Below are 12 crystals that contain magnesium with their mean nearest-neighbour distance and density, all computed at the MACE-MPA-0 level using MACE 0.3.16.

```json
[
  {"crystal": "MgAuP (Pnma)", "mean nearest-neighbour distance (Å)": 2.532, "density (g/cm³)": 7.839},
  {"crystal": "Mg2Zn3Hg3S8 (P3m1)", "mean nearest-neighbour distance (Å)": 2.437, "density (g/cm³)": 4.893},
  {"crystal": "MgAgF3 (cubic perovskite)", "mean nearest-neighbour distance (Å)": 2.154, "density (g/cm³)": 4.987},
  {"crystal": "MgZn2Cd2O5 (C2/m)", "mean nearest-neighbour distance (Å)": 2.149, "density (g/cm³)": 6.632},
  {"crystal": "Mg3ZnO4 (Pmmm)", "mean nearest-neighbour distance (Å)": 2.128, "density (g/cm³)": 4.294},
  {"crystal": "Mg3ZnCd2O6 (Cm)", "mean nearest-neighbour distance (Å)": 2.026, "density (g/cm³)": 4.654},
  {"crystal": "Mg3HgO4 (Cm)", "mean nearest-neighbour distance (Å)": 2.017, "density (g/cm³)": 5.180},
  {"crystal": "MgZnO2 (Ima2)", "mean nearest-neighbour distance (Å)": 1.990, "density (g/cm³)": 4.113},
  {"crystal": "MgGeO3 (Cmcm)", "mean nearest-neighbour distance (Å)": 1.952, "density (g/cm³)": 5.110},
  {"crystal": "Mg3CdGe4O8 (Pm)", "mean nearest-neighbour distance (Å)": 1.929, "density (g/cm³)": 4.131},
  {"crystal": "Mg6TeSeO12 (R-3)", "mean nearest-neighbour distance (Å)": 1.929, "density (g/cm³)": 4.098},
  {"crystal": "Li2MgSi2O6 (R-3)", "mean nearest-neighbour distance (Å)": 1.729, "density (g/cm³)": 2.689}
]
```

Broadly, a larger mean nearest-neighbour distance goes with a higher density in this set. Mg3ZnO4 runs against this trend: its mean nearest-neighbour distance is larger than that of MgGeO3 (2.128 Å against 1.952 Å), yet its density, at 4.294 g/cm³, is lower than the 5.110 g/cm³ of MgGeO3. The 9 crystals that contain oxygen have a mean density of 4.545 g/cm³, the others 5.906 g/cm³.